This table lists the minimum optical phonon frequency and lattice parameter a of 6 crystals of the NiAs type, as calculated with PET-MAD-S 1.6 in UPET 0.3.1.

```
crystal  min. optical phonon at Γ (cm⁻¹)  a (Å)
InSn                               75.22   4.51
PtSn                               80.89   4.13
PdSn                              107.01   4.08
NiSn                              134.76   3.93
PdS                                87.47   3.61
AlN                               202.02   2.82
```

The table shows a tendency for a larger lattice parameter a to go along with a lower minimum optical phonon frequency. PdSn and PdS go against this tendency. The lattice parameter a of PdSn is larger (4.08 Å against 3.61 Å), but its minimum optical phonon frequency is higher (107.01 cm⁻¹ against 87.47 cm⁻¹). The series NiSn 3.93 Å, PdSn 4.08 Å, PtSn 4.13 Å changes one element down a group, and each step raises the lattice parameter a.